The table lists the elastic constant C44, Young's modulus, lattice parameter a and formation energy of 6 crystals of space group P-43m that contain carbon. All values were calculated with PET-OMat-S in UPET 0.3.1.

```
crystal  C44 (GPa)  Young's modulus (GPa)   a (Å)  formation energy (eV/atom)
Ti3NbC4         66                  139.9  4.7698                     −0.1686
Ti3SnC4         51                  113.4  4.8318                      0.1029
Si5C3          149                  294.3  4.6667                      0.1369
W3SiC4          52                  126.0  4.6334                      0.4720
SiSn3C4        128                  243.7  4.9004                      0.5605
Ge3C5          216                  425.6  4.3585                      0.6549
```

For Young's modulus, Ge3C5 stands at the top with 425.6 GPa. Ti3SnC4 stands at the bottom with 113.4 GPa. The order by Young's modulus and the order by elastic constant C44 agree without exception.